## Table of density, formation energy and mean nearest-neighbour distance: crystals that contain titanium

Logged here are 9 crystals that contain titanium with their density, formation energy and mean nearest-neighbour distance, computed at the PET-OMat-S level using UPET. Mean atomic masses are worked out from the formulae alone and are not part of the computed results.

| crystal | structure | density (g/cm³) | formation energy (eV/atom) | mean nearest-neighbour distance (Å) | mean atomic mass (u) |
|---|---|---|---|---|---|
| TiCuW | P4/nmm | 11.0 | −0.128 | 2.644 | 98 |
| TiTa3C4 | Pm-3m | 12.0 | −0.746 | 2.225 | 80 |
| HfTi2TaSi4 | Pmmm | 7.5 | −0.425 | 2.622 | 71 |
| Ti3Co7Mo3 | R3m | 8.5 | −0.178 | 2.477 | 65 |
| TiTa2CrN4 | P3m1 | 8.7 | −0.858 | 1.964 | 65 |
| ZrTi5N6 | P-3m1 | 5.7 | −1.761 | 2.146 | 35 |
| TiAl2 | I4_1/amd | 3.5 | −0.442 | 2.737 | 34 |
| TiAl2 | P-3m1 | 3.4 | −0.163 | 2.835 | 34 |
| Ti3CN2 | I4/mmm | 5.2 | −1.506 | 2.127 | 31 |

Taken across the table, the crystals with the higher density mostly show the higher mean atomic mass too. TiTa2CrN4 goes against this: its density is higher than that of HfTi2TaSi4 (8.7 g/cm³ against 7.5 g/cm³), yet its mean atomic mass is lower (65 u against 71 u). The atoms of HfTi2TaSi4 are heavier than those of TiTa2CrN4 but occupy 15.791 Å³ each against 12.360 Å³. The extra room is what makes HfTi2TaSi4 the less dense crystal. The 3 crystals that contain tantalum have a mean density of 9.4 g/cm³, against 6.2 g/cm³ for the others.